### Computed elastic constant C44 and mean nearest-neighbour distance for crystals of space group P-4m2

The elastic constant C44 and mean nearest-neighbour distance of the 12 crystals of space group P-4m2 in the following table are calculated values, obtained with PBE as implemented in VASP.

```
crystal    C44 (GPa)  mean nearest-neighbour distance (Å)
SiC3             301                               1.6966
TiSiC2            54                               1.9491
Si3C             113                               2.0683
Ge3C              79                               2.1890
GaBAs2            76                               2.2358
AlBAs2            72                               2.2373
InBAs2            51                               2.3018
Li2MnCoP2         34                               2.3533
Li2CuS2           12                               2.3710
Al2BiAs           36                               2.5888
MgHgSe2           21                               2.6278
CdPbAs2           23                               2.7002
```

Of all the crystals in the table, SiC3 shows the highest elastic constant C44 (301 GPa) and Li2CuS2 the lowest (12 GPa). The elastic constant C44 and the mean nearest-neighbour distance tend to move in opposite directions: where the elastic constant C44 is higher, the mean nearest-neighbour distance is mostly smaller. The tendency does not hold for every pair. Ge3C has the higher elastic constant C44 (79 GPa against 54 GPa for TiSiC2), yet its mean nearest-neighbour distance of 2.1890 Å is larger than that of TiSiC2, at 1.9491 Å. CdPbAs2 and Li2CuS2 likewise depart from the tendency, since CdPbAs2 has the higher elastic constant C44 (23 GPa versus 12 GPa) while its mean nearest-neighbour distance of 2.7002 Å is larger than the 2.3710 Å found for Li2CuS2. Along the series AlBAs2 72 GPa, GaBAs2 76 GPa, InBAs2 51 GPa, the elastic constant C44 does not change in one direction all the way. Among the 3 crystals that contain silicon, the elastic constant C44 averages 156 GPa, whereas the others give a mean of 45 GPa.